Listed are 13 films that contain arsenic with their minimum direct gap and electron affinity, each calculated with PBEsol in SIESTA 5.4.2. All structures used here had previously been relaxed with r2SCAN.

| crystal | crystal structure | film | minimum direct gap (eV) | electron affinity (eV) |
|---|---|---|---|---|
| Ga3AlAs4(11-20) | P3m1 | 4.0 Å | 1.9 | 3.637 |
| Al2Ga3SbAs3N3(10-10) | P31m | 15.4 Å | 0.4 | 4.063 |
| AlGa2As3(010) | Imm2 | 18.1 Å | 1.3 | 4.136 |
| Cs4CdAsP(11-20) | R3m | 15.5 Å | 0.6 | 1.266 |
| LuZnCuAs2(11-20) | P3m1 | 4.0 Å | 1.5 | 3.228 |
| Al5As3P2(100) | I-4m2 | 7.9 Å | 1.6 | 4.170 |
| BaHfAs2(11-20) | R-3m | 8.0 Å | 0.3 | 2.803 |
| Tl3AsSe3(11-20) | R3m | 9.8 Å | 1.3 | 3.300 |
| KAsF6(11-20) | R-3 | 11.1 Å | 5.3 | 3.963 |
| In3AsP2(11-20) | P3m1 | 6.3 Å | 0.8 | 4.447 |
| Al3AsPN(010) | Imm2 | 3.7 Å | 1.3 | 3.582 |
| AlAs(110) | zinc blende | 6.0 Å | 0.5 | 4.991 |
| Al4Sb3As(11-20) | R3m | 8.5 Å | 1.2 | 4.020 |

No evident pattern links the minimum direct gap to the electron affinity among these crystals. Averaged over the 7 crystals that contain aluminium, the electron affinity is 4.086 eV, against 3.168 eV for the rest. The electron affinity ranges from 1.266 eV for Cs4CdAsP(11-20) to 4.991 eV for AlAs(110).